We ran LAK in VASP on 10 crystals of space group Cmmm that contain oxygen. What came out is the band gap, lattice parameter a and formation energy you see in the table.

| crystal | band gap (eV) | a (Å) | formation energy (eV/atom) |
|---|---|---|---|
| LaTaO4 | 2.9 | 7.2908 | -3.3910 |
| ScTaO4 | 3.1 | 6.7073 | -3.5341 |
| ZrSiO4 | 2.0 | 6.3661 | -3.0948 |
| ScAsO4 | 1.6 | 6.4143 | -2.3942 |
| LuTaO4 | 3.2 | 6.8931 | -3.5227 |
| YNbO4 | 2.7 | 6.9488 | -3.3985 |
| YTaO4 | 3.2 | 6.9598 | -3.5205 |
| ScSbO4 | 2.5 | 6.6387 | -2.6928 |
| HfSiO4 | 2.7 | 6.3146 | -3.2032 |
| Bi4TeSO4 | 0.7 | 5.6150 | -1.0062 |

- Which crystal has the largest lattice parameter a? That's LaTaO4, at 7.2908 Å. The smallest belongs to Bi4TeSO4, at 5.6150 Å.
- Put the band gap next to the lattice parameter a. Mostly, when one goes up, so does the other.
- Here's an exception. The band gap of LuTaO4, 3.2 eV, is larger than the 2.9 eV of LaTaO4. Even so, the lattice parameter a of LuTaO4 is smaller: 6.8931 Å, where LaTaO4 has 7.2908 Å.